# Electron affinity, ionisation energy and band gap of films with (110) faces, calculated values

The table below gives the electron affinity, ionisation energy and band gap of 12 films with (110) faces, as calculated with r2SCAN in VASP. Before these calculations, the structures were relaxed with a different method, PBEsol.

```
crystal          crystal structure                    film  electron affinity (eV)  ionisation energy (eV)  band gap (eV)
BaZnF4(110)                 Cmc2_1                   8.0 Å                     1.2                     6.4           5.26
LiAsSe2(110)                  C2/m                  10.8 Å                     4.6                     5.2           0.68
ScInN2(110)                      –  9 Å, Sc at the surface                     3.4                     3.9           0.43
Na2Mg2SbAs(110)               Pmma                   9.0 Å                     2.8                     4.2           1.35
TiSnS4(110)                   Imma                   5.0 Å                     5.2                     6.2           1.01
SiGe7(110)                    C2/m        13.0 Å, H-capped                     3.7                     4.6           0.85
SnC(110)               zinc blende         5.3 Å, H-capped                     2.3                     4.8           2.58
CdO(110)                         –  9 Å, Cd at the surface                     5.1                     5.9           0.76
SrO(110)                 rock salt                   7.2 Å                     1.0                     3.3           2.32
AlN(110)               zinc blende                   7.7 Å                     2.9                     5.7           2.81
ZrO2(110)                        –  7 Å, Zr at the surface                     2.4                     6.1           3.78
GeSn(110)              zinc blende         6.5 Å, H-capped                     3.5                     4.8           1.25
```

The values of band gap lie between 0.43 eV, found for ScInN2(110), and 5.26 eV, found for BaZnF4(110). As a rule, the band gap and the electron affinity move in opposite directions in this table, although individual crystals may depart from this. The tendency does not hold for TiSnS4(110) and ScInN2(110). With a band gap of 1.01 eV, TiSnS4(110) lies above ScInN2(110) at 0.43 eV, yet the electron affinity of TiSnS4(110) is larger, with 5.2 eV against 3.4 eV.